**Results for crystals that contain germanium: shear modulus and static permittivity**

Using VASP 6.6.1 with PBE, I obtained the shear modulus and static permittivity of 9 crystals that contain germanium, listed in the table below.

```
crystal    structure  shear modulus (GPa)  static relative permittivity
MgZnGeO4        Imma                   80                          11.1
SiGeO4         F-43m                   41                           4.4
Ge2SnO6           C2                   17                           6.9
Zr2GeO6           C2                   11                           5.6
HfSiGe2O8         P2                   85                          18.4
SiGeO4          Cmmm                  157                          13.4
HfGeO4       P-42_1m                  110                          25.3
HfGeO4          P2/c                   53                          14.6
ZrGeO4         I-4m2                   54                          14.5
```

I obtain the highest static permittivity for HfGeO4 (P-42_1m), with 25.3, and the lowest for SiGeO4 (F-43m), with 4.4. In general, the shear modulus is higher where the static permittivity is higher, though not in every case. This does not hold for HfSiGe2O8 and SiGeO4 (Cmmm). Although the static permittivity of HfSiGe2O8 is higher (18.4 compared with 13.4), its shear modulus of 85 GPa is lower than the 157 GPa of SiGeO4 (Cmmm). The mean static permittivity is 19.4 among the 3 crystals that contain hafnium and 9.3 among the others.